Overview of defect formation energy and maximum shift of a host atom in point defects in crystals that contain aluminium

The values of defect formation energy and maximum shift of a host atom shown here for 15 point defects in crystals that contain aluminium come from PET-OMat-S calculations carried out in UPET 0.3.1.

| crystal | crystal structure | defect | defect formation energy (eV) | max. shift of a host atom (Å) |
|---|---|---|---|---|
| AlMo3 | Pm-3n | Al-on-Mo antisite, cell of 32 atoms | 0.3 | 0.0 |
| Al | fcc | Al vacancy, cell of 35 atoms | 0.5 | 0.0 |
| Al2Au | antifluorite | Al vacancy, cell of 23 atoms | 0.8 | 0.0 |
| AlCuRu | Fmmm | Ru-on-Cu antisite, cell of 24 atoms | 0.3 | 0.1 |
| AlCuAg | P3m1 | Ag-on-Cu antisite, cell of 27 atoms | 0.1 | 0.1 |
| Al2AsP | R3m | P-on-As antisite, cell of 64 atoms | −0.3 | 0.1 |
| MgAl3B8 | P6/mmm | Al vacancy (site 2 of 2), cell of 47 atoms | 0.2 | 0.1 |
| AlGaIn2Sb4 | Pmm2 | Al-on-In antisite, cell of 32 atoms | −0.1 | 0.1 |
| MgAl2Cu | Cmcm | Cu vacancy, cell of 31 atoms | 1.2 | 0.1 |
| Sc2AlN3 | Immm | Sc vacancy, cell of 29 atoms | 8.8 | 0.2 |
| AlGaPN | R3m | P-on-Al antisite, cell of 28 atoms | 1.3 | 0.2 |
| Al3Pd5 | Pbam | Al-on-Pd antisite (next to 6 Al and 7 Pd), cell of 32 atoms | −0.4 | 0.3 |
| LiAlSn2O6 | R3 | Sn vacancy (site 1 of 2), cell of 39 atoms | 8.9 | 0.7 |
| AlSb | Cmc2_1 | Sb interstitial, +1.2% biaxial strain in the (11-20) plane, cell of 33 atoms | 2.6 | 1.6 |
| Al3CuIrMo3 | P3m1 | Ir interstitial, cell of 33 atoms | −2.2 | 2.8 |

The Sn vacancy in LiAlSn2O6 has the highest defect formation energy in the table, at 8.9 eV, while the Ir interstitial in Al3CuIrMo3 has the lowest defect formation energy, at −2.2 eV. The table shows no clear relationship between the maximum shift of a host atom and the defect formation energy.